Here we look at 15 crystals that contain selenium. Their formation energies, as listed below, are results of calculations with PBE, performed in VASP. The mean atomic mass is included for comparison. It is fixed by the formula and is not a computed result.

| crystal | structure | formation energy (eV/atom) | mean atomic mass (u) |
|---|---|---|---|
| Sc2GeTe3Se | Imm2 | −0.886 | 89.19 |
| Li6Hf2Se7 | C2/c | −1.269 | 63.43 |
| ZnHg2Se2S | Cm | −0.349 | 109.43 |
| Mg6Se5S | P3m1 | −1.282 | 47.73 |
| Bi8Te3Se3 | C2/m | −0.216 | 163.68 |
| Sn4Te2SeS | P2/m | −0.337 | 105.13 |
| ZnCdPb3Se5 | Cm | −0.500 | 119.42 |
| GeSnTeSe | P4/mmm | −0.212 | 99.48 |
| NaSbSe2 | Fd-3m | −0.636 | 75.67 |
| Sb4Te5Se | C2/m | −0.154 | 120.40 |
| Hg5Te3Se2 | Cm | −0.174 | 154.37 |
| Mg5SeS4 | R3m | −1.379 | 32.87 |
| Ba2AlAsSe6 | P4/mmm | −0.886 | 85.04 |
| Ga2Tl2Te3Se | Cmmm | −0.410 | 126.25 |
| Zn2Cd3TeSe4 | Cm | −0.602 | 91.15 |

Broadly speaking, the mean atomic mass increases with the formation energy in this set, so that a higher formation energy generally means a higher mean atomic mass. The trend does not hold for GeSnTeSe and Ga2Tl2Te3Se. Although the formation energy of GeSnTeSe is higher (−0.212 eV/atom compared with −0.410 eV/atom), its mean atomic mass of 99.48 u is lower than the 126.25 u of Ga2Tl2Te3Se. Of the crystals in the table, 8 contain tellurium. Their mean formation energy is −0.374 eV/atom, whereas the remaining crystals have a mean of −0.900 eV/atom. Among these crystals, the formation energy is highest for Sb4Te5Se and lowest for Mg5SeS4, with values of −0.154 eV/atom and −1.379 eV/atom respectively. Although Bi8Te3Se3 and GeSnTeSe have almost equal formation energy, −0.216 eV/atom and −0.212 eV/atom, their values of mean atomic mass are clearly different, 163.68 u and 99.48 u.